## Point defects in crystals that contain selenium: defect formation energy, maximum gap near the Fermi level and outward shift of the neighbours

This entry recorded the defect formation energy, maximum gap near the Fermi level and outward shift of the neighbours of 12 point defects in crystals that contain selenium. All values were calculated at the r2SCAN+D3(BJ) level with GPAW 26.7.0.

| crystal | crystal structure | defect | defect formation energy (eV) | max. gap near the Fermi level (eV) | mean outward shift of neighbours (Å) |
|---|---|---|---|---|---|
| Bi3SbTe4Se2 | R3m | Se vacancy (site 2 of 2), cell of 29 atoms | 1.925 | 0.31 | -0.12 |
| WMo3Se2S6 | Cm | S vacancy (site 2 of 6), cell of 23 atoms | 3.597 | 0.33 | -0.03 |
| Ga4Se3S | P3m1 | Se vacancy (site 1 of 3), cell of 31 atoms | 3.210 | 0.50 | -0.18 |
| HfPtSe2S2 | Pm | Hf vacancy, cell of 23 atoms | 8.191 | 0.53 | -0.02 |
| In4Se3S | P3m1 | Se vacancy (site 1 of 3), cell of 31 atoms | 2.650 | 0.64 | -0.26 |
| HfSnSe4 | P-3m1 | Sn vacancy, cell of 23 atoms | 3.143 | 0.64 | -0.04 |
| Sn4SeS7 | Pm | Sn vacancy (site 3 of 4), cell of 23 atoms | 4.677 | 0.66 | -0.26 |
| Ga2TeSe | P6_3mc | Se-on-Te antisite, cell of 32 atoms | -0.604 | 0.89 | -0.06 |
| W2SeS3 | P-3m1 | Se-on-S antisite (site 2 of 3), cell of 36 atoms | 0.560 | 0.94 | 0.04 |
| SnSeS | P6_3mc | S-on-Sn antisite, cell of 24 atoms | 2.906 | 1.01 | -0.07 |
| HfSeS | Cm | Se vacancy (site 3 of 3), cell of 26 atoms | 3.994 | 1.34 | 0.31 |
| SiSe2 | P2_1/c | Si vacancy (site 2 of 2), cell of 23 atoms | 2.227 | 2.14 | -0.18 |

No clear relation between the maximum gap near the Fermi level and the outward shift of the neighbours appeared in this table. A mean outward shift of the neighbours of 0.08 Å was found for the 3 crystals that contain hafnium, compared with -0.12 Å for the remainder.

The defects were taken as neutral, and their energies were given for atoms exchanged with the pure elements.